In the table that follows, 6 crystals that contain gallium are listed together with their formation energy, density and mean nearest-neighbour distance, as calculated with LAK in VASP. It should be borne in mind that the mean atomic mass is determined by the chemical formula alone and was not calculated.

| crystal | formation energy (eV/atom) | density (g/cm³) | mean atomic mass (u) | mean nearest-neighbour distance (Å) |
|---|---|---|---|---|
| AlGaInN3 (P3m1) | -0.7096 | 5.495 | 42 | 1.9546 |
| Al3GaAs2P2 (Pm) | -0.6260 | 3.392 | 45 | 2.4037 |
| ZrGa3Ir4 (Im-3m) | -0.5746 | 14.469 | 134 | 2.7111 |
| GaInN2 (P3m1) | -0.3623 | 6.327 | 53 | 2.0161 |
| Ga5Sb4As (Cm) | -0.3152 | 5.168 | 91 | 2.6290 |
| GaInSb2 (P3m1) | -0.2776 | 5.217 | 107 | 2.7699 |

Crystals with a higher mean atomic mass tend to have a larger mean nearest-neighbour distance as well. Comparison of ZrGa3Ir4 with GaInSb2 shows a departure from this pattern. The mean atomic mass of ZrGa3Ir4 is higher (134 u compared with 107 u), whereas its mean nearest-neighbour distance is smaller (2.7111 Å compared with 2.7699 Å). The mean nearest-neighbour distance ranges from 1.9546 Å for AlGaInN3 to 2.7699 Å for GaInSb2.